**Table of density and lattice parameter c for crystals of space group R3 that contain oxygen**

We calculated the density and lattice parameter c of 8 crystals of space group R3 that contain oxygen with AM05 in SIESTA. The table collects the results.

```
crystal     density (g/cm³)  c (Å)
MgTiBi2O6             7.725  13.90
AlGa2InO6             6.077  13.65
ScGa3O6               5.630  13.69
Y3ScO6                4.979  14.69
MgHfBi2O6             8.795  14.32
Mg2GeSnO6             5.229  13.72
LaScAlBiO6            6.538  13.79
NaLiNb2O6             4.503  13.83
```

- MgHfBi2O6 has the highest density in the table (8.795 g/cm³), and NaLiNb2O6 has the lowest density (4.503 g/cm³).
- The lattice parameter c and the density show no clear relation in this table.
- The lattice parameter c of LaScAlBiO6 (13.79 Å) is close to that of NaLiNb2O6 (13.83 Å), whereas their density differs clearly, at 6.538 g/cm³ and 4.503 g/cm³.